Results for crystals that contain aluminium: Fermi velocity, formation energy and minimum optical phonon frequency

The table covers 6 crystals that contain aluminium. Their Fermi velocity, formation energy and minimum optical phonon frequency were obtained from calculations with PBE in CP2K.

\begin{tabular}{lrrrr}
\hline
crystal & structure & mean Fermi velocity (×10⁵ m/s) & formation energy (eV/atom) & min. optical phonon at Γ (cm⁻¹) \\
\hline
TiAlRuW & F-43m & 2.8 & -0.049 & 29.77 \\
ZnAl & WC type & 14.8 & 0.061 & 142.51 \\
Al2NiRu & P4/mmm & 5.2 & -0.678 & 167.88 \\
AlRu & WC type & 6.0 & -0.460 & 228.82 \\
Al2Pb & antifluorite & 9.0 & 0.478 & 148.68 \\
Al2Sn & antifluorite & 8.0 & 0.333 & 162.33 \\
\hline
\end{tabular}

The Fermi velocity follows the formation energy in most cases: a higher formation energy, a higher Fermi velocity. TiAlRuW has a higher formation energy than Al2NiRu, -0.049 eV/atom against -0.678 eV/atom, but a lower Fermi velocity, 2.8 ×10⁵ m/s against 5.2 ×10⁵ m/s. This runs against the trend.

Of the entries, 3 contain ruthenium. Their mean formation energy is -0.396 eV/atom, compared with 0.291 eV/atom for the remainder. Al2Pb has the highest formation energy in the table (0.478 eV/atom), and Al2NiRu has the lowest formation energy (-0.678 eV/atom).